### Minimum optical phonon frequency, longitudinal speed of sound, elastic constant C13 and density across crystals that contain sulfur

We calculate the minimum optical phonon frequency, longitudinal speed of sound, elastic constant C13 and density of 9 crystals that contain sulfur with PBEsol, using SIESTA 5.4.2, and collect the results below.

```
crystal     structure  min. optical phonon at Γ (cm⁻¹)  longitudinal speed of sound (km/s)  C13 (GPa)  density (g/cm³)
MgSnS2         P4/mmm                             98.1                                5.31       19.2             4.05
AlPS4             I-4                            105.9                                4.64       26.1             2.36
BiPS4             I-4                             42.5                                3.60       32.3             4.41
Zn2TeS           P3m1                             52.1                                4.34       40.4             5.02
Pb2SeS           R-3m                             59.4                                3.54       44.4             7.92
Zn2Cd3TeS4      I-4m2                             26.7                                4.21       55.7             4.94
Cd2SnS3         P-3m1                             72.6                                4.56       58.8             5.74
ZnHg2S3          P3m1                             23.3                                3.76       60.0             6.79
Hg2SnS3         P-3m1                             59.7                                3.87       65.8             7.99
```

A higher longitudinal speed of sound usually goes with a higher minimum optical phonon frequency in this set. Zn2Cd3TeS4 and Pb2SeS go the other way. Zn2Cd3TeS4 has the higher longitudinal speed of sound, 4.21 km/s against 3.54 km/s, and still its minimum optical phonon frequency is lower, 26.7 cm⁻¹ against 59.4 cm⁻¹. The tendency also fails for Zn2TeS relative to Hg2SnS3. The longitudinal speed of sound of Zn2TeS is higher, at 4.34 km/s against 3.87 km/s, but its minimum optical phonon frequency is lower, at 52.1 cm⁻¹ against 59.7 cm⁻¹. At 5.31 km/s, the longitudinal speed of sound of MgSnS2 is the highest in the set. Pb2SeS has the lowest, 3.54 km/s.